We calculate the gap between filled and empty levels and maximum atomic spin moment of 6 point defects in crystals that contain fluorine with LDA, using GPAW 26.7.0, and collect the values in the table below. The crystal structures come from an earlier relaxation with PBEsol.

| crystal | crystal structure | defect | gap between filled and empty levels (eV) | max. spin moment of an atom (μB) |
|---|---|---|---|---|
| MgF2 | rutile | S-doped, cell of 24 atoms | 0.512 | 0.456 |
| InF3 | R-3c | Pb-doped, −1.5% biaxial strain in the (0001) plane, cell of 32 atoms | 0.045 | 0.269 |
| KLuF4 | R-3m | K-on-Lu antisite, cell of 24 atoms | 0.000 | 0.222 |
| CaHF | half-Heusler | La-doped, cell of 24 atoms | 0.000 | 0.123 |
| NaF | rock salt | Na vacancy, cell of 31 atoms | 0.000 | 0.068 |
| LiF | rock salt | Li vacancy, cell of 53 atoms | 0.000 | 0.061 |

The gap between filled and empty levels and the maximum atomic spin moment largely go together: a larger gap between filled and empty levels usually comes with a larger maximum atomic spin moment. The maximum atomic spin moment ranges from 0.061 μB for the Li vacancy in LiF to 0.456 μB for S-doped MgF2.